# Elastic constant C44, Debye temperature and elastic constant C11 for a set of crystals of space group Pm-3m

Calculations with MACE-MPA-0, performed in MACE, yield the elastic constant C44, Debye temperature and elastic constant C11 of the 17 crystals of space group Pm-3m listed below.

| crystal | C44 (GPa) | elastic Debye temperature (K) | C11 (GPa) |
|---|---|---|---|
| HfTi3N4 | 121 | 672.0 | 531 |
| Hf3CrN4 | 93 | 445.3 | 419 |
| Mg3CdO4 | 91 | 607.5 | 225 |
| Sc4O | 71 | 449.1 | 105 |
| Cr4CN3 | 69 | 644.5 | 448 |
| Sc3GaO | 68 | 494.6 | 184 |
| HfCr3N4 | 61 | 502.7 | 410 |
| Hf3NbO8 | 56 | 495.5 | 580 |
| Sc3PbB | 54 | 376.3 | 145 |
| Y3MgO | 53 | 356.8 | 112 |
| Ca3GaO | 45 | 372.5 | 77 |
| Ca3BiN | 44 | 327.7 | 97 |
| CaB6 | 26 | 739.2 | 343 |
| Zn3PbTe4 | 17 | 186.4 | 76 |
| Ba3PN | 17 | 215.5 | 73 |
| Mg3InB | 11 | 303.7 | 118 |
| Te | 5 | 131.3 | 74 |

The Debye temperature ranges from 131.3 K for Te to 739.2 K for CaB6. A higher Debye temperature goes, as a rule, with a higher elastic constant C11. A counterexample is provided by CaB6 and Hf3NbO8. The Debye temperature is 739.2 K for CaB6 and 495.5 K for Hf3NbO8, so that of CaB6 is higher. The elastic constant C11 is 343 GPa for CaB6 and 580 GPa for Hf3NbO8, so that of CaB6 is lower. Although the Debye temperature of Hf3CrN4 (445.3 K) is close to that of Sc4O (449.1 K), their elastic constant C11 differs markedly: 419 GPa against 105 GPa.